### Heat capacity at 300 K, bulk modulus, Poisson's ratio and maximum zone-centre phonon frequency without LO shift in a set of crystals of space group Immm

The heat capacity at 300 K, bulk modulus, Poisson's ratio and maximum zone-centre phonon frequency without LO shift tabulated here were calculated for 15 crystals of space group Immm. The calculations used PBEsol and were run in VASP.

| crystal | isobaric heat capacity at 300 K (J/(K·mol of atoms)) | bulk modulus (GPa) | Poisson's ratio | max. phonon at Γ, no LO shift (cm⁻¹) |
|---|---|---|---|---|
| Ca2AgPd2 | 24.71 | 72.56 | 0.34 | 220.7 |
| Pt2W | 24.74 | 326.32 | 0.29 | 189.7 |
| Ba2CuO3 | 22.93 | 93.71 | 0.31 | 468.9 |
| TaPd2 | 24.74 | 233.65 | 0.33 | 208.0 |
| Ca2MgPd2 | 24.52 | 60.36 | 0.31 | 289.6 |
| NbPt2 | 24.66 | 275.39 | 0.30 | 200.2 |
| CoW2B2 | 19.92 | 360.30 | 0.24 | 653.1 |
| Hf2TiC3 | 18.67 | 254.57 | 0.21 | 683.8 |
| Mg5Se4S | 23.93 | 67.69 | 0.22 | 312.1 |
| NiW2B2 | 19.85 | 348.51 | 0.25 | 650.9 |
| TiNb2C3 | 18.31 | 303.64 | 0.21 | 650.4 |
| VPt2 | 24.52 | 280.17 | 0.29 | 234.2 |
| Ca3Al2Si2 | 23.31 | 52.42 | 0.21 | 426.4 |
| Ba5Se4S | 24.82 | 41.36 | 0.26 | 191.5 |
| NiCu2 | 24.10 | 187.41 | 0.33 | 246.1 |

In terms of heat capacity at 300 K, Ba5Se4S (24.82 J/(K·mol of atoms)) and TiNb2C3 (18.31 J/(K·mol of atoms)) mark the two ends of the range. The maximum zone-centre phonon frequency without LO shift and the heat capacity at 300 K broadly move in opposite directions: entries whose maximum zone-centre phonon frequency without LO shift is higher mostly have a heat capacity at 300 K that is lower. An exception is CoW2B2 compared with TiNb2C3: although the maximum zone-centre phonon frequency without LO shift of CoW2B2 is higher (653.1 cm⁻¹ against 650.4 cm⁻¹), its heat capacity at 300 K is higher (19.92 J/(K·mol of atoms) against 18.31 J/(K·mol of atoms)). If the table is divided according to whether the crystals contain palladium, the 3 that do have a mean heat capacity at 300 K of 24.66 J/(K·mol of atoms) and the rest 22.48 J/(K·mol of atoms).